The table lists the maximum zone-centre phonon frequency without LO shift, minimum optical phonon frequency, volume per atom and bulk modulus of 9 crystals of space group Pm, calculated with PET-OMat-S in UPET.

```
crystal       max. phonon at Γ, no LO shift (cm⁻¹)  min. optical phonon at Γ (cm⁻¹)  volume per atom (Å³)  bulk modulus (GPa)
Ti4Nb4Si5Ge3                                   388                            27.30                16.007                 132
EuGa2Se2S2                                     355                            42.20                25.436                  32
Mn3ZnSe3S                                      270                            46.13                24.500                  52
AlCoAgAs                                       323                            50.11                15.657                  99
Ni2PdSi4Ge                                     377                            52.34                15.006                 127
HfGe5N8                                        911                            61.34                13.456                 150
ZrNiPt2Si4                                     389                            61.67                15.601                 142
Co9CuAg2                                       280                            64.74                12.121                 159
FeNi3B4                                        769                           182.59                 7.988                 263
```

The bulk modulus and the volume per atom mostly move in opposite directions across the table. Compare Ti4Nb4Si5Ge3 and AlCoAgAs. The bulk modulus of Ti4Nb4Si5Ge3 is higher, 132 GPa against 99 GPa, yet its volume per atom of 16.007 Å³ is larger than the 15.657 Å³ of AlCoAgAs. The 3 crystals that contain nickel have a mean volume per atom of 12.865 Å³, the others 17.863 Å³. Calculations like these leave open whether every listed crystal can be made, and some exist only on paper.